## Calculated band gaps of crystals of three elements

The table lists the band gaps of 16 crystals of three elements, calculated with HSE06 in PySCF. The crystal structures were relaxed beforehand with a different method, PBE. Values of mean atomic mass follow from each formula and are not outputs of the calculations.

\begin{tabular}{lrrr}
\hline
crystal & structure & band gap (eV) & mean atomic mass (u) \\
\hline
RbClO4 & F-43m & 7.0 & 30.82 \\
LiCuS & P6\_3/mmc & 1.8 & 34.18 \\
Al2AsP & R3m & 2.1 & 39.96 \\
Al3SbP2 & P3m1 & 0.9 & 44.11 \\
BaTiO3 & R3m & 4.0 & 46.64 \\
PbTiO3 & cubic perovskite & 2.7 & 60.61 \\
RbCdCl3 & cubic perovskite & 2.7 & 60.85 \\
InAgS2 & I-42d & 1.0 & 71.70 \\
Cd2PCl & P3m1 & 0.0 & 72.81 \\
Ge3SnSe4 & Cmmm & 0.0 & 81.56 \\
ZnCdSe2 & P3m1 & 1.3 & 83.93 \\
In3SbAs2 & P3m1 & 0.0 & 102.68 \\
In4Sb3P & P-43m & 0.0 & 106.94 \\
GaIn2Sb3 & P3m1 & 0.0 & 110.77 \\
GaTlTe2 & I4/mcm & 0.8 & 132.33 \\
Pb2TeSe & R-3m & 0.8 & 155.24 \\
\hline
\end{tabular}

- In this table, the band gap tends to fall as the mean atomic mass rises.
- Against this tendency, GaTlTe2 combines a higher mean atomic mass than Cd2PCl (132.33 u against 72.81 u) with a band gap that is larger (0.8 eV against 0.0 eV).
- A mean band gap of 4.6 eV holds for the 3 crystals that contain oxygen, and a mean of 0.9 eV for all others.